## Films with (010) faces and their calculated ionisation energy, band gap and electron affinity

This table contains the ionisation energy, band gap and electron affinity of 9 films with (010) faces. All values were obtained from calculations with PW91 in GPAW. The calculations were performed on crystal structures that had first been relaxed with PBE.

| crystal | crystal structure | film | ionisation energy (eV) | band gap (eV) | electron affinity (eV) |
|---|---|---|---|---|---|
| MgBe3O4(010) | Cm | 4.3 Å | 5.73 | 3.54 | 2.19 |
| Mg2TeS(010) | Cm | 6.5 Å | 5.72 | 2.43 | 3.30 |
| Sb4Te3S3(010) | C2/m | 4.1 Å | 4.96 | 1.58 | 3.38 |
| GeSn2Te2Se(010) | P2_1/m | 4.3 Å | 4.60 | 0.92 | 3.69 |
| MgZnCd2Te4(010) | Cm | 9.2 Å | 5.47 | 1.71 | 3.76 |
| ZnCd3Te2Se2(010) | Cm | 8.9 Å | 5.52 | 1.44 | 4.07 |
| Al2GaAs2P(010) | – | 12 Å, P at the surface | 5.31 | 1.08 | 4.23 |
| GaInAsP(010) | Pmc2_1 | 21.5 Å | 4.87 | 0.56 | 4.31 |
| MgZnO2(010) | Pmc2_1 | 17.0 Å | 6.40 | 2.06 | 4.34 |

The band gap ranges from 0.56 eV for GaInAsP(010) to 3.54 eV for MgBe3O4(010). Crystals with a larger band gap tend to have a higher ionisation energy as well, although the relation is not strict. MgBe3O4(010) departs from this tendency: its band gap is larger than that of MgZnO2(010) (3.54 eV against 2.06 eV), yet its ionisation energy is lower (5.73 eV against 6.40 eV).